# Calculated density, transverse speed of sound, elastic constant C13 and longitudinal speed of sound of crystals of space group P4/mmm that contain platinum

Calculations with EAM in LAMMPS provided the density, transverse speed of sound, elastic constant C13 and longitudinal speed of sound of 17 crystals of space group P4/mmm that contain platinum, which are listed in the table below.

```json
[
  {"crystal": "Fe5Ni2Pt3", "density (g/cm³)": 13.426, "transverse speed of sound (km/s)": 1.868, "C13 (GPa)": 173.9, "longitudinal speed of sound (km/s)": 4.251},
  {"crystal": "FeCoNiPt", "density (g/cm³)": 12.897, "transverse speed of sound (km/s)": 1.956, "C13 (GPa)": 170.2, "longitudinal speed of sound (km/s)": 4.345},
  {"crystal": "FePdPt2", "density (g/cm³)": 16.544, "transverse speed of sound (km/s)": 2.114, "C13 (GPa)": 230.0, "longitudinal speed of sound (km/s)": 4.657},
  {"crystal": "Ni2PdPt", "density (g/cm³)": 13.588, "transverse speed of sound (km/s)": 2.022, "C13 (GPa)": 165.4, "longitudinal speed of sound (km/s)": 4.359},
  {"crystal": "Fe4CoPt5", "density (g/cm³)": 16.257, "transverse speed of sound (km/s)": 1.911, "C13 (GPa)": 197.1, "longitudinal speed of sound (km/s)": 4.270},
  {"crystal": "FePt", "density (g/cm³)": 16.220, "transverse speed of sound (km/s)": 1.895, "C13 (GPa)": 193.7, "longitudinal speed of sound (km/s)": 4.240},
  {"crystal": "FePt2Mo", "density (g/cm³)": 15.761, "transverse speed of sound (km/s)": 1.756, "C13 (GPa)": 182.2, "longitudinal speed of sound (km/s)": 4.104},
  {"crystal": "NiPt", "density (g/cm³)": 16.712, "transverse speed of sound (km/s)": 1.849, "C13 (GPa)": 195.6, "longitudinal speed of sound (km/s)": 4.171},
  {"crystal": "Fe2NiPt", "density (g/cm³)": 12.916, "transverse speed of sound (km/s)": 1.800, "C13 (GPa)": 161.1, "longitudinal speed of sound (km/s)": 4.211},
  {"crystal": "Fe6AgPt", "density (g/cm³)": 10.372, "transverse speed of sound (km/s)": 1.666, "C13 (GPa)": 125.2, "longitudinal speed of sound (km/s)": 3.973},
  {"crystal": "FeNiPdPt", "density (g/cm³)": 13.250, "transverse speed of sound (km/s)": 2.060, "C13 (GPa)": 158.3, "longitudinal speed of sound (km/s)": 4.385},
  {"crystal": "Co2PdPt", "density (g/cm³)": 13.397, "transverse speed of sound (km/s)": 2.223, "C13 (GPa)": 186.4, "longitudinal speed of sound (km/s)": 4.722},
  {"crystal": "NiCu6Pt", "density (g/cm³)": 11.330, "transverse speed of sound (km/s)": 2.290, "C13 (GPa)": 125.0, "longitudinal speed of sound (km/s)": 4.469},
  {"crystal": "FeNiPt2", "density (g/cm³)": 16.465, "transverse speed of sound (km/s)": 1.826, "C13 (GPa)": 194.9, "longitudinal speed of sound (km/s)": 4.160},
  {"crystal": "FeCo2Pt", "density (g/cm³)": 12.897, "transverse speed of sound (km/s)": 1.937, "C13 (GPa)": 170.0, "longitudinal speed of sound (km/s)": 4.375},
  {"crystal": "Co7Pd6Pt", "density (g/cm³)": 11.262, "transverse speed of sound (km/s)": 2.389, "C13 (GPa)": 172.9, "longitudinal speed of sound (km/s)": 4.997},
  {"crystal": "Fe6PdPt", "density (g/cm³)": 10.740, "transverse speed of sound (km/s)": 2.008, "C13 (GPa)": 138.4, "longitudinal speed of sound (km/s)": 4.368}
]
```

Of all entries, FePdPt2 shows the highest elastic constant C13 and NiCu6Pt the lowest, with values of 230.0 GPa and 125.0 GPa. In general, a higher density goes with a higher elastic constant C13, although the trend is not strict.

FeNiPdPt and Co7Pd6Pt run against this tendency. FeNiPdPt has the higher density of the two (13.250 g/cm³ and 11.262 g/cm³), while its elastic constant C13 is lower (158.3 GPa and 172.9 GPa). With a density of 11.330 g/cm³ for NiCu6Pt and 11.262 g/cm³ for Co7Pd6Pt, the two crystals are almost equal in this respect. Their elastic constant C13, however, is 125.0 GPa and 172.9 GPa.